With MACE-MPA-0 in MACE 0.3.16, the volume per atom and maximum zone-centre phonon frequency without LO shift were calculated for 20 crystals that contain silver, and the table collects the results. Unlike the other columns, the mean atomic mass is fixed by the formula alone.

| crystal | structure | mean atomic mass (u) | volume per atom (Å³) | max. phonon at Γ, no LO shift (cm⁻¹) |
|---|---|---|---|---|
| K3Cr2AgO8 | P-3m1 | 33 | 17.1 | 943.84 |
| Mn2AlAgO6 | P4/mmm | 34 | 10.6 | 677.99 |
| Ba2LaAg3O7 | Pmmm | 65 | 16.4 | 596.46 |
| ScAgO3 | P6_3cm | 40 | 12.7 | 581.60 |
| Ag2PbO2 | I4_1/amd | 91 | 17.6 | 522.79 |
| AgAuO2 | P-3m1 | 84 | 13.8 | 337.03 |
| Li2Ag | R3m | 41 | 17.8 | 323.31 |
| In3AgP2Se2 | P-4m2 | 84 | 27.8 | 311.51 |
| TiAl2Ag | P4/mmm | 52 | 15.9 | 303.79 |
| Al7Ag | Pmmm | 37 | 16.6 | 256.64 |
| Cu2AgRu | I-4m2 | 84 | 14.1 | 213.94 |
| Ni2Cu3AgSn2 | Amm2 | 82 | 14.7 | 196.53 |
| Cu3Ag3Sn2 | Pmm2 | 94 | 17.1 | 165.41 |
| GaAgHg2Te4 | I-42m | 136 | 34.6 | 165.02 |
| Ag3AuSn4 | C2/m | 124 | 24.1 | 155.16 |
| InCoAgAu | F-43m | 120 | 17.0 | 149.45 |
| Zn3Ag3Sn2 | Pm | 95 | 19.6 | 146.59 |
| AgAu2Sn | P-6m2 | 155 | 22.7 | 145.52 |
| AgAuPd2Sn2 | P3m1 | 126 | 18.6 | 140.88 |
| AgPb3 | Cu3Au type | 182 | 28.3 | 66.97 |

On the whole, the maximum zone-centre phonon frequency without LO shift falls as the mean atomic mass rises, though not in every case. The tendency does not hold for Ag2PbO2 and Al7Ag: the mean atomic mass of Ag2PbO2 is higher (91 u against 37 u), but its maximum zone-centre phonon frequency without LO shift, 522.79 cm⁻¹, is higher than that of Al7Ag, 256.64 cm⁻¹.

A mean maximum zone-centre phonon frequency without LO shift of 609.95 cm⁻¹ holds for the 6 crystals that contain oxygen, and one of 195.77 cm⁻¹ for the others. At the extremes of maximum zone-centre phonon frequency without LO shift stand K3Cr2AgO8 with 943.84 cm⁻¹ and AgPb3 with 66.97 cm⁻¹.